Below are the minimum direct gap, electron affinity and ionisation energy of 9 films with (110) faces, each obtained from a revPBE calculation in Quantum ESPRESSO 7.5. The crystal structures were relaxed beforehand with PBEsol.

```
crystal        crystal structure                     film  minimum direct gap (eV)  electron affinity (eV)  ionisation energy (eV)
LaTaO4(110)                 C2/m                    7.7 Å                    4.363                   1.697                    6.02
AlN(110)                       –  11 Å, Al at the surface                    2.785                   2.786                    5.44
SiGe(110)            zinc blende          9.8 Å, H-capped                    1.145                   3.329                    4.47
CdTe(110)            zinc blende                    9.3 Å                    1.566                   3.586                    5.15
Al5In2N7(110)                  –  11 Å, In at the surface                    0.476                   3.885                    4.36
ZnCdTeSe(110)                  –   9 Å, Se at the surface                    1.380                   3.971                    5.35
ZnCdTeS(110)                   –    9 Å, S at the surface                    1.183                   4.218                    5.40
YVO4(110)               I4_1/amd                   10.1 Å                    2.828                   4.589                    7.42
BP(110)              zinc blende                   11.2 Å                    1.147                   5.208                    5.47
```

In most cases, the ionisation energy is higher where the minimum direct gap is larger. One case against the trend: for CdTe(110) the minimum direct gap is 1.566 eV and the ionisation energy is 5.15 eV, for BP(110) the minimum direct gap is 1.147 eV and the ionisation energy is 5.47 eV. The larger minimum direct gap here comes with the lower ionisation energy. Range of the ionisation energy: from 4.36 eV for Al5In2N7(110) to 7.42 eV for YVO4(110).